Results for crystals that contain sodium: volume per atom, formation energy, shear modulus and maximum zone-centre phonon frequency without LO shift

For 9 crystals that contain sodium, the volume per atom, formation energy, shear modulus and maximum zone-centre phonon frequency without LO shift were calculated with MACE-MPA-0, using MACE. The results are given in the table below.

```
crystal             volume per atom (Å³)  formation energy (eV/atom)  shear modulus (GPa)  max. phonon at Γ, no LO shift (cm⁻¹)
NaLiTa2O6 (Cmmm)                   11.97                       -2.79                  104                                895.72
NaTa2BiO6 (Fm-3m)                  13.09                       -2.33                   72                                793.94
NaZr2BiO6 (Fm-3m)                  14.41                       -2.50                   62                                834.12
NaLiAl2O4 (C222_1)                 12.05                       -2.78                   46                                839.59
NaLiTa2S6 (Cmmm)                   20.84                       -0.86                   35                                402.20
Na2MgSiO4 (C222_1)                 13.42                       -2.59                   32                                908.27
NaLiTa2Se6 (Cmmm)                  24.04                       -0.66                   26                                220.88
Na7InO4 (Cmmm)                     18.19                       -1.11                   23                                325.22
NaAgO (R3m)                        16.07                       -0.65                   13                                326.46
```

The table shows a tendency for the shear modulus to be lower in crystals whose formation energy is higher. One exception concerns NaTa2BiO6 and NaLiAl2O4. The formation energy is higher for NaTa2BiO6 (-2.33 eV/atom) than for NaLiAl2O4 (-2.78 eV/atom), while the shear modulus of NaTa2BiO6, at 72 GPa, is higher than that of NaLiAl2O4, at 46 GPa. Although the formation energy of NaLiTa2O6 (-2.79 eV/atom) is close to that of NaLiAl2O4 (-2.78 eV/atom), their shear modulus differs clearly: 104 GPa against 46 GPa. The series NaLiTa2O6 104 GPa, NaLiTa2S6 35 GPa, NaLiTa2Se6 26 GPa exchanges one element for the next heavier member of its group. At each step, the shear modulus becomes smaller. Of all crystals listed, NaLiTa2O6 has the highest shear modulus (104 GPa), while NaAgO has the lowest (13 GPa).